Density, band gap and volume per atom across crystals of space group Pm-3m that contain oxygen

We calculate the density, band gap and volume per atom of 9 crystals of space group Pm-3m that contain oxygen with PBE+D3 in CP2K 2026.2 and collect the values in the table below. Unlike the other columns, the mean atomic mass follows directly from the formula.

```
crystal  density (g/cm³)  band gap (eV)  volume per atom (Å³)  mean atomic mass (u)
Sr3SnO             4.827            0.0                 27.36                 79.51
Sr3GeO             4.474            0.0                 26.09                 70.30
Ca3PbO             5.038            0.0                 22.64                 68.69
Mg3CdO4            4.726            0.9                 10.95                 31.17
Mg3ZnO4            4.316            2.1                  9.73                 25.29
Ca3MgO4            3.307            3.2                 13.09                 26.07
CaMg3O4            3.350            3.2                 10.97                 22.12
Li3BrO             3.195            4.6                 12.13                 23.34
Li3ClO             2.130            5.1                 11.27                 14.45
```

Mg3ZnO4 shows the smallest volume per atom, 9.73 Å³, and Sr3SnO the largest, 27.36 Å³. A higher mean atomic mass tends to go with a larger volume per atom. Compare Mg3CdO4 with Li3BrO: Mg3CdO4 has the higher mean atomic mass (31.17 u versus 23.34 u) but the smaller volume per atom (10.95 Å³ versus 12.13 Å³). Likewise, Mg3ZnO4 shows a higher mean atomic mass than Li3ClO (25.29 u versus 14.45 u) and still has a volume per atom (9.73 Å³) that is smaller than that of Li3ClO (11.27 Å³). Averaged over the 4 crystals that contain magnesium, the volume per atom is 11.19 Å³. The remaining crystals average 19.90 Å³. We expect the band gaps from PBE+D3 to fall below the measured ones, as they usually do.